## Point defects in crystals that contain silicon compared by gap between filled and empty levels, change in volume per atom and maximum atomic spin moment

This memo covers 9 point defects in crystals that contain silicon. Their gap between filled and empty levels, change in volume per atom and maximum atomic spin moment come from HSE06 calculations run in the unnamed plane-wave code and are given in the table that follows.

| crystal | crystal structure | defect | gap between filled and empty levels (eV) | change in volume (%) | max. spin moment of an atom (μB) |
|---|---|---|---|---|---|
| Si3N4 | P31c | Mn-doped, cell of 56 atoms | 2.0 | 0.750 | 2.63 |
| HfSiO4 | I4_1/amd | 12.5% V | 3.6 | -1.498 | 0.96 |
| MgSiO3 | Pnma | As-doped, cell of 40 atoms | 2.0 | 6.402 | 0.34 |
| SiO2 | I-42d | 25% Bi | 1.8 | 9.110 | 0.31 |
| In2Si2O7 | C2/m | Ge-doped, cell of 33 atoms | 1.1 | -1.004 | 0.28 |
| MgSiN2 | Pna2_1 | 6.25% Sb | 1.5 | 1.903 | 0.20 |
| ZrSiO4 | I4_1/amd | Bi-doped, cell of 48 atoms | 1.6 | 3.660 | 0.18 |
| ZnAg2SiTe4 | I-4 | Bi-doped, cell of 40 atoms | 0.6 | 2.360 | 0.12 |
| BaSi2 | Pnma | Ag-doped, cell of 24 atoms | 0.0 | -0.094 | 0.10 |

The largest gap between filled and empty levels in the table belongs to HfSiO4 with 12.5% V, and the smallest gap between filled and empty levels belongs to Ag-doped BaSi2. In most rows, a larger gap between filled and empty levels is paired with a larger maximum atomic spin moment. Treat this as a tendency, not a rule. Bi-doped ZrSiO4 and Ge-doped In2Si2O7 go against this tendency. The gap between filled and empty levels of Bi-doped ZrSiO4 (1.6 eV) is larger than that of Ge-doped In2Si2O7 (1.1 eV), yet its maximum atomic spin moment (0.18 μB) is smaller than the maximum atomic spin moment of Ge-doped In2Si2O7 (0.28 μB). Averaged over the 5 crystals that contain oxygen, the gap between filled and empty levels is 2.0 eV, compared with 1.0 eV for the remaining crystals.